This file holds outward shift of the neighbours and defect formation energy for 11 point defects in crystals that contain arsenic. The values come from PET-OMAD-S calculations run in UPET.

| crystal | crystal structure | defect | mean outward shift of neighbours (Å) | defect formation energy (eV) |
|---|---|---|---|---|
| NbSiAs | P4/nmm | As vacancy, cell of 23 atoms | 0.00 | 2.300 |
| Mg4ZnCdAs4 | P1 | Cd-on-As antisite (next to 1 Cd, 4 Mg and 2 Zn), cell of 30 atoms | 0.07 | 1.954 |
| Ga2In2As3P | P3m1 | Ga-on-P antisite, cell of 32 atoms | 0.00 | 1.658 |
| Ga8As7N | R3 | N-on-As antisite (site 2 of 3), cell of 32 atoms | −0.39 | 0.040 |
| Ga3In4AsP6 | Cm | In vacancy (site 2 of 4), cell of 27 atoms | −0.21 | 4.034 |
| CdPt5As | P4/mmm | Cd-on-As antisite, cell of 28 atoms | 0.10 | 2.083 |
| Al3SbAs2 | P3m1 | Al vacancy (next to 4 As), cell of 23 atoms | −0.20 | 3.397 |
| Al5Sb2As2P | Cm | Sb-on-Al antisite (next to 3 As and 1 Sb), cell of 30 atoms | 0.22 | 1.878 |
| NiAs | NiAs type | Ni vacancy, cell of 31 atoms | −0.05 | 0.236 |
| Bi7AsSe4 | P3m1 | As-on-Bi antisite (site 2 of 7), cell of 36 atoms | −0.10 | 0.195 |
| Ga4Sb3As | P-43m | Sb-on-Ga antisite, cell of 32 atoms | 0.20 | 1.345 |

In this table, the outward shift of the neighbours says little about the defect formation energy. The In vacancy in Ga3In4AsP6 has the highest defect formation energy in the table, 4.034 eV. The N-on-As antisite in Ga8As7N has the lowest defect formation energy, 0.040 eV.